The table below lists the formation energy, c-axis product of resistivity and mean free path and volume per atom of 10 crystals that contain selenium, which I calculated with PBE in VASP.

| crystal | formation energy (eV/atom) | c-axis product of resistivity and mean free path (×10⁻¹⁶ Ω m²) | volume per atom (Å³) |
|---|---|---|---|
| NiSe (NiAs type) | -0.243 | 5.93 | 15.49 |
| FeSe (NiAs type) | -0.087 | 6.65 | 15.92 |
| VSe (NiAs type) | -0.503 | 8.14 | 17.80 |
| AlNi2Se2 (I4/mmm) | -0.064 | 11.20 | 17.70 |
| CoPtSe2 (R-3m) | -0.080 | 14.44 | 18.35 |
| TlNi2Se2 (I4/mmm) | -0.269 | 21.54 | 20.63 |
| TaInSe2 (P-6m2) | -0.644 | 33.57 | 24.54 |
| KNi2Se2 (I4/mmm) | -0.525 | 33.62 | 20.57 |
| CsNi2Se2 (I4/mmm) | -0.522 | 85.32 | 23.45 |
| CaCuSe2 (P4/mmm) | -0.899 | 711.04 | 23.50 |

- As a rule, though with some exceptions, I find a larger volume per atom for crystals whose c-axis product of resistivity and mean free path is larger.
- The tendency does not hold for CsNi2Se2 and TaInSe2. The c-axis product of resistivity and mean free path of CsNi2Se2 is larger (85.32 ×10⁻¹⁶ Ω m², against 33.57 ×10⁻¹⁶ Ω m² for TaInSe2). Its volume per atom is smaller (23.45 Å³, against 24.54 Å³).
- In this set, the c-axis product of resistivity and mean free path is largest for CaCuSe2 and smallest for NiSe.